### Distance to the site's neighbours and change in volume per atom for point defects in crystals that contain oxygen

The table lists the distance to the site's neighbours and change in volume per atom of 12 point defects in crystals that contain oxygen, calculated with CHGNet 0.3.0+D3(BJ) in the chgnet package.

\begin{tabular}{lrrrr}
\hline
crystal & crystal structure & defect & mean distance to neighbours (Å) & change in volume (\%) \\
\hline
BaSrTi2O6 & Pmm2 & Hf-doped, cell of 40 atoms & 2.064 & 1.881 \\
MgZn2O3 & R3 & Sn-doped, cell of 24 atoms & 2.305 & 3.393 \\
ZnAlGaO4 & R3m & 25\% N & 1.869 & 0.975 \\
AlGaO3 & R32 & Zr-doped, cell of 40 atoms & 2.108 & 3.567 \\
SiO2 & C2/c & 4.17\% N & 1.670 & 0.661 \\
CO2 & P4\_12\_12 & 25\% B & 1.465 & 5.039 \\
AlInO3 & Cm & 25\% Sn & 2.029 & 1.458 \\
BPO4 & I-4 & 12.5\% Zn & 1.907 & 3.373 \\
Na2PtO3 & Fddd & Ga-doped, cell of 24 atoms & 2.050 & -1.367 \\
KNbO3 & Pm & W-doped, +2.25\% biaxial strain in the (001) plane, cell of 30 atoms & 1.966 & -1.465 \\
LuYAl2O6 & Imm2 & Zr-doped, cell of 40 atoms & 2.173 & 0.438 \\
Sr2NiTeO6 & I4/m & Ca-doped, cell of 50 atoms & 2.632 & -0.631 \\
\hline
\end{tabular}

In this set, the change in volume per atom does not follow the distance to the site's neighbours in any clear way. The change in volume per atom is largest for CO2 with 25% B and smallest for W-doped KNbO3, with values of 5.039 % and -1.465 %. Similar distances to the site's neighbours do not imply similar changes in volume per atom: Hf-doped BaSrTi2O6 and Ga-doped Na2PtO3 have distances to the site's neighbours of 2.064 Å and 2.050 Å but changes in volume per atom of 1.881 % and -1.367 %.